Data on net spin moment per atom, band gap and formation energy for crystals that contain sodium

For 6 crystals that contain sodium, the net spin moment per atom, band gap and formation energy were calculated with PBE using GPAW and are given below.

\begin{tabular}{lrrrr}
\hline
crystal & structure & net moment per atom (μB) & band gap (eV) & formation energy (eV/atom) \\
\hline
NaMnP & P4/nmm & 0.455 & 0.000 & -0.4507 \\
NaCrTe2 & R-3m & 0.750 & 0.166 & -0.5044 \\
NaCrWS4 & P2/m & 0.239 & 0.000 & -0.7246 \\
NaLaRu2O6 & P4/mmm & 0.100 & 0.000 & -1.6610 \\
Na2MnO3 & C2/m & 0.500 & 1.405 & -1.6924 \\
KNaNiF4 & I4mm & 0.000 & 1.711 & -2.2881 \\
\hline
\end{tabular}

Crystals with a larger band gap tend to have a lower formation energy. NaCrTe2 departs from this trend: its band gap of 0.166 eV exceeds the 0.000 eV of NaLaRu2O6, yet its formation energy of -0.5044 eV/atom is higher than the -1.6610 eV/atom of NaLaRu2O6.

Compared with measurement, PBE generally yields band gaps that are too small.